Below are density and lattice parameter a of 9 crystals with the half-Heusler structure. All values were calculated with r2SCAN using GPAW 26.7.0.

```
crystal	density (g/cm³)	a (Å)
NbFeP	7.04	5.5361
ScRhS	5.77	5.9173
ScRhSe	6.74	6.0677
TiAlMo	5.02	6.0913
ScRhTe	7.38	6.2835
InAgAu	10.46	6.4343
LiInSn	5.26	6.7198
CeCuBi	9.03	6.7211
CaBrCl	3.11	6.9215
```

The lattice parameter a and the density do not follow each other in any clear way here. Replacing one element by its heavier group neighbours raises the lattice parameter a each time: ScRhS 5.9173 Å, ScRhSe 6.0677 Å, ScRhTe 6.2835 Å. Of all entries, CaBrCl reaches the largest lattice parameter a (6.9215 Å), while NbFeP has the smallest (5.5361 Å).